Films that contain selenium compared by ionisation energy, band gap and electron affinity

Each row is one of 15 films that contain selenium, with its calculated ionisation energy, band gap and electron affinity. The method was HSE06@PBE, and the program was GPAW 26.7.0. PBE was used for the relaxation that preceded these calculations.

| crystal | crystal structure | film | ionisation energy (eV) | band gap (eV) | electron affinity (eV) |
|---|---|---|---|---|---|
| MgPbSeS(11-20) | R3m | 4.0 Å | 5.9 | 3.29 | 2.63 |
| MgCdSe2(11-20) | P3m1 | 6.5 Å | 6.6 | 2.98 | 3.59 |
| MgZnSe2(11-20) | R3m | 12.4 Å | 6.6 | 2.94 | 3.65 |
| Zn4CdSe4S(100) | Imm2 | 6.1 Å | 6.5 | 2.75 | 3.71 |
| Cd5SeS4(11-20) | R3m | 6.3 Å | 6.5 | 2.51 | 3.98 |
| ZnCd2Se3(100) | I-4m2 | 6.4 Å | 6.2 | 2.29 | 3.92 |
| Ge4Se5S3(100) | C2 | 15.3 Å | 6.4 | 2.27 | 4.09 |
| In2CdSe4(101) | I-42m | 5.3 Å | 6.5 | 2.15 | 4.33 |
| Cd2SeS(110) | – | 9 Å, S at the surface | 6.4 | 2.07 | 4.36 |
| BaAg2SnSe4(010) | I222 | 11.6 Å | 6.0 | 1.90 | 4.07 |
| TlAgSe(010) | Pnma | 7.0 Å | 5.3 | 1.73 | 3.56 |
| SrAgSeF(100) | P4/nmm | 8.4 Å | 4.4 | 1.67 | 2.73 |
| GaInTeSe(100) | C2 | 8.4 Å | 5.2 | 1.34 | 3.87 |
| MgSe(110) | rock salt | 5.8 Å | 5.2 | 0.97 | 4.18 |
| GeSn2Te2Se(010) | P2_1/m | 6.5 Å | 4.8 | 0.95 | 3.90 |

MgPbSeS(11-20) has the largest band gap in the table, 3.29 eV. GeSn2Te2Se(010) has the smallest band gap, 0.95 eV. Where the band gap is larger, the ionisation energy is mostly higher too. Compare MgPbSeS(11-20) with In2CdSe4(101). The band gap is 3.29 eV for MgPbSeS(11-20) and 2.15 eV for In2CdSe4(101). The ionisation energy is 5.9 eV and 6.5 eV. So MgPbSeS(11-20) has the larger band gap and yet the lower ionisation energy.